The table lists the density and mean nearest-neighbour distance of 12 crystals of space group P-3m1 that contain carbon, as calculated with PBEsol in CP2K. Values of the mean atomic mass derive from the formula rather than from the calculations.

```
crystal,mean atomic mass (u),density (g/cm³),mean nearest-neighbour distance (Å)
HfTaMoC3,82,12.4,2.21
Ta2VC3,75,12.2,2.15
Lu2MgC2,80,9.0,2.44
Nb4BTe2C,81,8.2,2.42
CrMoC2,43,7.7,2.08
Nb4BCO2,53,7.6,2.22
VMoC2,43,7.3,2.13
Ti3Al2Mo3C4,44,5.9,2.22
Ti4Al2CN,34,4.2,2.27
Rb2PdC2,60,3.8,2.17
MgSc2C2,28,3.5,2.35
MgAl2C2,20,3.0,2.11
```

The highest density in the table is found for HfTaMoC3 (12.4 g/cm³), the lowest for MgAl2C2 (3.0 g/cm³). Crystals with a higher density tend to have a higher mean atomic mass as well. An exception is CrMoC2: its density is higher than that of Rb2PdC2 (7.7 g/cm³ against 3.8 g/cm³), yet its mean atomic mass is lower (43 u against 60 u). The lower density of Rb2PdC2 despite its heavier atoms follows from the volume per atom, which is 26.3 Å³ for Rb2PdC2 compared with 9.3 Å³ for CrMoC2. The extra volume more than offsets the extra mass. A mean density of 4.4 g/cm³ is found for the 3 crystals that contain aluminium, compared with 8.0 g/cm³ for the rest.